Computed volume per atom, c-axis Drude plasma energy and basal-plane product of resistivity and mean free path of crystals of space group P-3m1 that contain carbon

For 8 crystals of space group P-3m1 that contain carbon, the table gives the volume per atom, c-axis Drude plasma energy and basal-plane product of resistivity and mean free path, as calculated with r2SCAN in the unnamed plane-wave code. No calculation is needed for the mean atomic mass, which follows from the formula.

```
crystal,volume per atom (Å³),c-axis Drude plasma energy (eV),mean atomic mass (u),basal-plane product of resistivity and mean free path (×10⁻¹⁶ Ω m²)
Ti2VC3,9.68,4.26,30.45,13.6
Zr2NbCN2,11.90,5.83,52.56,9.7
HfV2C3,10.06,3.53,52.73,14.0
Zr2PC,15.74,3.36,56.36,13.1
HfNb2C3,11.63,4.76,66.72,11.6
Zr2TaC2N,12.03,4.59,66.90,10.4
HfTa2C3,11.51,5.89,96.07,10.4
Ta3C2,12.80,3.89,113.37,10.8
```

In most cases, the crystal with the larger basal-plane product of resistivity and mean free path has the lower c-axis Drude plasma energy. Ti2VC3 and Zr2PC go against this. Ti2VC3 has the larger basal-plane product of resistivity and mean free path (13.6 ×10⁻¹⁶ Ω m² against 13.1 ×10⁻¹⁶ Ω m²), yet its c-axis Drude plasma energy is higher: 4.26 eV against 3.36 eV. In the series HfV2C3 3.53 eV, HfNb2C3 4.76 eV, HfTa2C3 5.89 eV, one element moves down its group, and the c-axis Drude plasma energy rises at each step.